**Crystals of space group P-6m2 and their Fermi velocity, mean nearest-neighbour distance and density**

The table lists the Fermi velocity, mean nearest-neighbour distance and density of 6 crystals of space group P-6m2. All values were calculated with PBE in VASP 6.6.1. The results here use PBE. It usually overestimates volumes slightly, which makes densities slightly too low.

| crystal | mean Fermi velocity (×10⁵ m/s) | mean nearest-neighbour distance (Å) | density (g/cm³) |
|---|---|---|---|
| LaGePb | 5.3 | 3.0542 | 7.95 |
| LaGaIn | 4.9 | 2.9148 | 6.62 |
| LaAlGe | 3.7 | 2.7707 | 5.57 |
| Co2PI | 2.9 | 2.4194 | 7.16 |
| Fe2PI | 2.3 | 2.4152 | 6.40 |
| Ti2BrN | 2.5 | 2.3268 | 5.72 |

No crystal in the table has a mean nearest-neighbour distance above that of LaGePb, which is 3.0542 Å. No crystal has one below that of Ti2BrN, which is 2.3268 Å. Crystals with a higher Fermi velocity mostly have a larger mean nearest-neighbour distance as well. Compare Ti2BrN with Fe2PI. Ti2BrN has a Fermi velocity of 2.5 ×10⁵ m/s, Fe2PI one of 2.3 ×10⁵ m/s. Still, Ti2BrN has a smaller mean nearest-neighbour distance, with 2.3268 Å against 2.4152 Å.